## Calculated Fermi velocity and lattice parameter c for crystals of the NiAs type

Below are the Fermi velocity and lattice parameter c of 18 crystals of the NiAs type, all calculated with revTPSS using VASP.

```
crystal  mean Fermi velocity (×10⁵ m/s)   c (Å)
AgSn                               11.6  5.5083
AuSn                               11.4  5.5388
BAs                                11.4  5.4559
SiGe                               10.9  5.8168
PtSn                               10.0  5.4440
PtBi                                9.1  5.4844
GaAs                                8.7  6.3697
PdSb                                7.7  5.5755
InP                                 6.7  6.5565
AlAs                                6.5  5.9801
MnBi                                5.9  5.6777
NiAs                                5.7  4.9549
ZnPt                                5.5  5.5208
CrSb                                4.9  5.7931
NbN                                 4.3  5.6087
FeS                                 2.8  5.0566
CoS                                 2.8  5.1346
CrS                                 2.8  5.7708
```

Along BAs 11.4 ×10⁵ m/s, AlAs 6.5 ×10⁵ m/s, GaAs 8.7 ×10⁵ m/s, where one element moves down its group, the Fermi velocity follows no steady trend. There is no clear trend linking the lattice parameter c to the Fermi velocity in these results. Although SiGe and CrS match closely in lattice parameter c (5.8168 Å against 5.7708 Å), their Fermi velocity is clearly different (10.9 ×10⁵ m/s against 2.8 ×10⁵ m/s). Crystals that contain sulfur (3 of them) average 2.8 ×10⁵ m/s in Fermi velocity, while the others average 8.0 ×10⁵ m/s.